### Calculated values of band gaps for crystals that contain calcium

The following table gives the band gaps for 7 crystals that contain calcium. These values come from WC calculations carried out in FLEUR. All structures used here were relaxed beforehand with r2SCAN. The mean atomic mass is not a calculated result but follows directly from the chemical formula.

| crystal | band gap (eV) | mean atomic mass (u) |
|---|---|---|
| SrCaO2 (P4/mmm) | 3.259 | 39.92 |
| Sr2CaO3 (P-3m1) | 3.255 | 43.89 |
| Sr2CaS3 (P-3m1) | 2.317 | 51.92 |
| Sr2CaSe3 (P-3m1) | 2.059 | 75.37 |
| Sr2CaTe3 (P-3m1) | 1.609 | 99.69 |
| CaPd2As2 (I4/mmm) | 0.000 | 80.55 |
| CaIn2Si2 (P4mm) | 0.000 | 65.18 |

In the series Sr2CaO3 3.255 eV, Sr2CaS3 2.317 eV, Sr2CaSe3 2.059 eV, Sr2CaTe3 1.609 eV, the band gap falls at each step down the group. Where the band gap is larger, the mean atomic mass is usually lower. The trend does not hold for Sr2CaTe3 and CaIn2Si2. Although the band gap of Sr2CaTe3 is larger (1.609 eV compared with 0.000 eV), its mean atomic mass is higher, at 99.69 u against 65.18 u.